### Screening of crystals that contain copper by density and mean nearest-neighbour distance

Using UPET with PET-OMat-S, we computed the density and mean nearest-neighbour distance for a set of 8 crystals that contain copper, listed in the table that follows. The column with the mean atomic mass needs no calculation, since it follows from the chemical formula.

```
crystal     structure  mean atomic mass (u)  density (g/cm³)  mean nearest-neighbour distance (Å)
Cu4SiCO6           C2                 32.52             3.69                                 1.61
RbMnCuN2        P-4m2                 46.39             4.63                                 2.19
TiNbAl3Cu3      P-4m2                 51.54             5.83                                 2.70
Li2CuTeS3I         Cm                 53.51             3.69                                 2.41
Al2CuAg            Cm                 56.34             6.13                                 2.67
NiCu2            Cmcm                 61.93             9.02                                 2.50
LaCuSO         P4/nmm                 62.63             6.13                                 2.39
AlCuRu2       Heusler                 73.17             9.14                                 2.58
```

The density and the mean atomic mass follow each other fairly well. A higher density usually means a higher mean atomic mass. Compare RbMnCuN2 with Li2CuTeS3I: the density is higher for RbMnCuN2 (4.63 g/cm³ against 3.69 g/cm³), while the mean atomic mass is lower (46.39 u against 53.51 u). Li2CuTeS3I is the less dense of the two even though its atoms are heavier. The reason is that they take up more room, with a volume per atom of 24.1 Å³ against 16.6 Å³ for RbMnCuN2.